# Point defects in crystals that contain nitrogen: calculated maximum shift of a host atom and outward shift of the neighbours

The maximum shift of a host atom and outward shift of the neighbours of 16 point defects in crystals that contain nitrogen have been calculated with SevenNet-l3i5, using SevenNet. The results are collected in the following table.

| crystal | crystal structure | defect | max. shift of a host atom (Å) | mean outward shift of neighbours (Å) |
|---|---|---|---|---|
| HfMoCN | P3m1 | Hf vacancy, cell of 35 atoms | 0.107 | 0.1 |
| Sc2AlInN4 | Cm | Al-on-Sc antisite (site 1 of 2), cell of 32 atoms | 0.307 | −0.1 |
| Sc3Al2N5 | R-3m | N vacancy (site 3 of 3), cell of 39 atoms | 0.156 | 0.1 |
| ZrN | rock salt | Zr vacancy, cell of 31 atoms | 0.085 | 0.1 |
| ZrSi5N8 | I-4 | N vacancy (next to 2 Si), cell of 27 atoms | 0.351 | −0.1 |
| Si3Ge3N8 | P-6 | N vacancy (next to 3 Ge), cell of 27 atoms | 0.184 | −0.2 |
| AlGa4InN6 | Cm | In-on-Ga antisite (site 4 of 4), cell of 36 atoms | 0.155 | 0.1 |
| TaNbCN | Pmm2 | C vacancy (next to 2 Nb and 4 Ta), cell of 31 atoms | 0.073 | 0.0 |
| InN | wurtzite | N vacancy, cell of 35 atoms | 0.173 | −0.1 |
| AlGa2In3N6 | P3m1 | Ga-on-In antisite (site 1 of 3), cell of 36 atoms | 0.161 | −0.2 |
| Ga5InN6 | P3m1 | N vacancy (site 2 of 6), cell of 35 atoms | 0.176 | −0.1 |
| Ti3CN2 | I4/mmm | N vacancy, cell of 29 atoms | 0.152 | 0.1 |
| TaMo3N4 | P-6m2 | Mo vacancy (site 1 of 2), cell of 31 atoms | 0.160 | 0.1 |
| Ga3AlN4 | P-43m | Al vacancy, cell of 31 atoms | 0.185 | 0.2 |
| ZnSiN2 | R3m | Zn-on-Si antisite, cell of 28 atoms | 0.252 | 0.3 |
| MgSnN2 | R3m | Mg-on-Sn antisite, cell of 28 atoms | 0.057 | 0.0 |

Of all entries, the N vacancy in ZrSi5N8 has the largest maximum shift of a host atom, at 0.351 Å, while the Mg-on-Sn antisite in MgSnN2 has the smallest, at 0.057 Å. No clear relation between the maximum shift of a host atom and the outward shift of the neighbours is seen in this table. A clear difference in outward shift of the neighbours is found between the N vacancy in Si3Ge3N8 (−0.2 Å) and the Al vacancy in Ga3AlN4 (0.2 Å), despite a nearly identical maximum shift of a host atom of 0.184 Å and 0.185 Å.